# The ionisation energy, minimum direct gap and electron affinity of films with (010) faces

Each of the 16 films with (010) faces below appears with its ionisation energy, minimum direct gap and electron affinity. The values come from calculations with r2SCAN+rVV10 in VASP. The crystal structures rest on a relaxation with PBE, carried out before the present calculations.

```
crystal          crystal structure    film  ionisation energy (eV)  minimum direct gap (eV)  electron affinity (eV)
B2AsN(010)                    C2/m   6.5 Å                   5.209                     0.34                   4.866
Ba2PdO3(010)                  Immm   8.3 Å                   3.222                     0.57                   2.732
Ga3SbAs2(010)                 Imm2  18.8 Å                   4.814                     0.63                   4.186
In3SbP2(010)                  Imm2  13.1 Å                   4.821                     0.65                   4.173
Ga3SbP2(010)                  Imm2  18.2 Å                   4.763                     0.91                   4.081
AlGa2Sb2As(010)               Imm2   8.6 Å                   4.918                     1.02                   3.967
GeSnO4(010)                   Cmmm  13.3 Å                   7.811                     1.29                   6.604
GeSnS2(010)                     Cm   7.9 Å                   5.000                     1.36                   3.798
Al4SbAsP2(010)                  Cm   8.1 Å                   5.622                     1.56                   4.245
SnSiO4(010)                   Cmmm   9.8 Å                   7.332                     1.72                   5.678
AlIn3P4(010)                    Cm   8.3 Å                   5.650                     1.83                   3.941
MgSiP2(010)                 Pna2_1   4.0 Å                   6.154                     1.91                   4.261
BaAg2SnSe4(010)               I222   3.9 Å                   5.917                     2.14                   3.861
LiInSe2(010)                Pna2_1   8.6 Å                   6.310                     2.21                   4.100
Zn4SeS3(010)                    Cm   9.8 Å                   6.250                     2.63                   3.615
LiPbIO(010)                   C2/m   6.1 Å                   5.896                     3.20                   2.696
```

As a rule, the crystals with the higher ionisation energy also show the larger minimum direct gap. One exception involves GeSnO4(010) and LiPbIO(010). Although GeSnO4(010) has the higher ionisation energy, with 7.811 eV against 5.896 eV, its minimum direct gap of 1.29 eV is smaller than that of LiPbIO(010), 3.20 eV.